The effective electron mass and formation energy given here for 9 crystals that contain sulfur are computed values. They come from PBE+D3(BJ) calculations carried out with GPAW.

```
crystal       structure  electron mass (mₑ)  formation energy (eV/atom)
BaS           rock salt                0.43                     −2.2435
Hf3PtS8            P2/m                0.71                     −1.3487
ZrHfSeS5             Pm                0.30                     −1.3424
HfSnS4             P3m1                0.57                     −1.1248
WMo3Te2Se3S3         Pm                0.50                     −0.6569
ZnPS3              C2/m                0.29                     −0.5161
Bi4TeSe2S3         P2/m                0.16                     −0.3667
As2SeSI2         Pmn2_1                0.23                     −0.3465
Bi3SbTe3SeS2         Cm                0.15                     −0.2688
```

Of all crystals listed, Bi3SbTe3SeS2 has the highest formation energy (−0.2688 eV/atom). BaS has the lowest formation energy (−2.2435 eV/atom). Effective electron mass and formation energy tend to move in opposite directions. Where the effective electron mass is larger, the formation energy is usually lower.

Compare HfSnS4 with BaS. The effective electron mass is 0.57 mₑ for HfSnS4 and 0.43 mₑ for BaS. The formation energy, however, is −1.1248 eV/atom for HfSnS4 and −2.2435 eV/atom for BaS, so that of HfSnS4 is higher. The tendency also fails for WMo3Te2Se3S3 compared with ZrHfSeS5. The effective electron mass is 0.50 mₑ for WMo3Te2Se3S3 and 0.30 mₑ for ZrHfSeS5, so WMo3Te2Se3S3 has the larger effective electron mass. The formation energy is −0.6569 eV/atom for WMo3Te2Se3S3 and −1.3424 eV/atom for ZrHfSeS5, so that of WMo3Te2Se3S3 is higher. The 3 crystals that contain tellurium have a mean formation energy of −0.4308 eV/atom. For the others, the mean is −1.1537 eV/atom.